# The net spin moments per atom of crystals that contain chromium

For 11 crystals that contain chromium, the net spin moments per atom were calculated with r2SCAN using VASP 6.6.1, and the results are given in the following table. These calculations were based on structures that had earlier been relaxed with PBE+U. The mean atomic mass did not come from the calculations. It was obtained directly from the formula of each crystal.

| crystal | structure | net moment per atom (μB) | mean atomic mass (u) |
|---|---|---|---|
| RbMnCrF6 | Imma | 0.889 | 34.0 |
| Ba3MnCrO6 | R-3c | 0.636 | 55.9 |
| NaCrAsO4 | P-1 | 0.571 | 30.6 |
| VCrO3F2 | Cmcm | 0.429 | 27.0 |
| Cr8Fe3CoO16 | P-4m2 | 0.321 | 32.1 |
| Cs2CrAgF6 | P-3m1 | 0.300 | 54.0 |
| LiCr3O2F6 | P2_1/c | 0.250 | 25.7 |
| Cs3CrF7 | P4/mbm | 0.182 | 53.1 |
| Ba2VCrO6 | Fm-3m | 0.000 | 47.4 |
| CrNiPO5 | C2/c | 0.000 | 27.7 |
| KVCrO4 | Pmmn | 0.000 | 29.4 |

The net spin moment per atom and the mean atomic mass did not appear to be related in any clear way for these crystals. A mean net spin moment per atom of 0.143 μB was found for the 3 crystals that contain vanadium, against 0.394 μB for the rest.